## Band gap, mean nearest-neighbour distance and density across crystals of space group C222_1

Here we have 8 crystals of space group C222_1, and for each one the table lists the band gap, mean nearest-neighbour distance and density, which we calculated with PBE in CP2K. Measured volumes are usually slightly smaller than those from PBE, and measured densities slightly higher.

<table>
<tr><th>crystal</th><th>band gap (eV)</th><th>mean nearest-neighbour distance (Å)</th><th>density (g/cm³)</th></tr>
<tr><td>Y3TaO7</td><td>3.684</td><td>2.099</td><td>6.2</td></tr>
<tr><td>Ti2SiGe3</td><td>0.000</td><td>2.604</td><td>6.0</td></tr>
<tr><td>Sc3TaO7</td><td>3.551</td><td>2.018</td><td>5.4</td></tr>
<tr><td>Ga3AsP2</td><td>0.976</td><td>2.412</td><td>4.4</td></tr>
<tr><td>SnO2</td><td>1.943</td><td>1.959</td><td>3.5</td></tr>
<tr><td>GeO2</td><td>3.165</td><td>1.758</td><td>3.4</td></tr>
<tr><td>CO2</td><td>6.836</td><td>1.401</td><td>3.0</td></tr>
<tr><td>AlPO4</td><td>5.428</td><td>1.576</td><td>2.2</td></tr>
</table>

The band gap spans from 0.000 eV for Ti2SiGe3 up to 6.836 eV for CO2. There's a tendency here in the other direction. Where the mean nearest-neighbour distance is larger, the band gap is usually smaller. Against the trend, Y3TaO7 has a larger mean nearest-neighbour distance than SnO2, 2.099 Å against 1.959 Å, and a band gap that is larger, 3.684 eV against 1.943 eV.